Crystals of space group R3c: calculated longitudinal speed of sound, minimum direct gap, lattice parameter c and mean nearest-neighbour distance

Using r2SCAN calculations run in the unnamed code, the longitudinal speed of sound, minimum direct gap, lattice parameter c and mean nearest-neighbour distance were determined for 17 crystals of space group R3c. The results are shown below.

| crystal | longitudinal speed of sound (km/s) | minimum direct gap (eV) | c (Å) | mean nearest-neighbour distance (Å) |
|---|---|---|---|---|
| MgSiO3 | 10.638 | 6.52 | 12.42 | 1.80 |
| ScAlO3 | 9.152 | 5.38 | 13.16 | 1.91 |
| AlGaO3 | 8.896 | 4.90 | 13.19 | 1.88 |
| ScGaO3 | 7.743 | 4.73 | 13.75 | 1.96 |
| ScInO3 | 7.090 | 3.51 | 14.46 | 2.08 |
| ZnSnO3 | 6.692 | 2.00 | 14.02 | 2.00 |
| LiNbO3 | 6.662 | 4.08 | 13.89 | 1.91 |
| ZrCdO3 | 6.514 | 3.21 | 14.52 | 2.09 |
| NaNbO3 | 6.440 | 3.33 | 13.77 | 1.99 |
| CdTiO3 | 6.265 | 3.08 | 13.66 | 1.94 |
| CdSnO3 | 6.132 | 1.50 | 14.03 | 2.08 |
| NaTaO3 | 5.961 | 3.41 | 13.62 | 2.03 |
| LiTaO3 | 5.882 | 4.38 | 13.80 | 1.94 |
| HfCdO3 | 5.776 | 3.06 | 14.38 | 2.09 |
| LuGaO3 | 5.485 | 4.34 | 13.59 | 1.99 |
| NaBiO3 | 5.229 | 0.79 | 14.17 | 2.13 |
| GaInS3 | 4.894 | 0.99 | 17.16 | 2.41 |

On the whole, the minimum direct gap follows the longitudinal speed of sound, with crystals of higher longitudinal speed of sound mostly showing a larger minimum direct gap. A counterexample is provided by ZnSnO3, whose longitudinal speed of sound of 6.692 km/s is higher than the 5.485 km/s of LuGaO3, while its minimum direct gap of 2.00 eV is smaller than that of LuGaO3, which is 4.34 eV. ZrCdO3 and LiTaO3 also go against the tendency. Although the longitudinal speed of sound of ZrCdO3 is higher (6.514 km/s compared with 5.882 km/s for LiTaO3), its minimum direct gap of 3.21 eV is smaller than the 4.38 eV found for LiTaO3.